### Density and mean nearest-neighbour distance of crystals of space group P3m1

For 13 crystals of space group P3m1, the density and mean nearest-neighbour distance given below were obtained from PBE+D3(BJ) calculations performed in GPAW. The mean atomic mass requires no calculation, since it is fixed by the chemical formula.

| crystal | density (g/cm³) | mean nearest-neighbour distance (Å) | mean atomic mass (u) |
|---|---|---|---|
| HfReMo2S8 | 6.2 | 2.43 | 68 |
| Ga4Se3S | 4.7 | 2.44 | 68 |
| ReWSn2S8 | 6.1 | 2.50 | 72 |
| In4SeS3 | 4.9 | 2.56 | 79 |
| Mo4Se7S | 6.9 | 2.51 | 81 |
| ReW3Se2S6 | 8.5 | 2.43 | 91 |
| LiInTe2 | 5.0 | 2.70 | 94 |
| Re4Se3S5 | 9.0 | 2.42 | 95 |
| HfMoTe2S2 | 7.3 | 2.59 | 99 |
| ScAuSe2 | 6.8 | 2.61 | 100 |
| Bi2SbS3 | 6.8 | 2.80 | 106 |
| Hf2TeSe2S | 7.6 | 2.66 | 112 |
| ZnHgBiI | 7.1 | 2.78 | 150 |

Among the entries, the largest mean nearest-neighbour distance belongs to Bi2SbS3, at 2.80 Å, and the smallest to Re4Se3S5, at 2.42 Å. A higher mean atomic mass generally goes with a larger mean nearest-neighbour distance in this set. Re4Se3S5 and ReWSn2S8 run counter to this trend. The mean atomic mass is 95 u for Re4Se3S5 and 72 u for ReWSn2S8, whereas the mean nearest-neighbour distance is 2.42 Å and 2.50 Å, so that the mean nearest-neighbour distance of Re4Se3S5 is smaller despite its higher mean atomic mass. Likewise, ReW3Se2S6 has a higher mean atomic mass than In4SeS3 (91 u and 79 u, respectively), while the mean nearest-neighbour distance of ReW3Se2S6 (2.43 Å) is smaller than that of In4SeS3 (2.56 Å).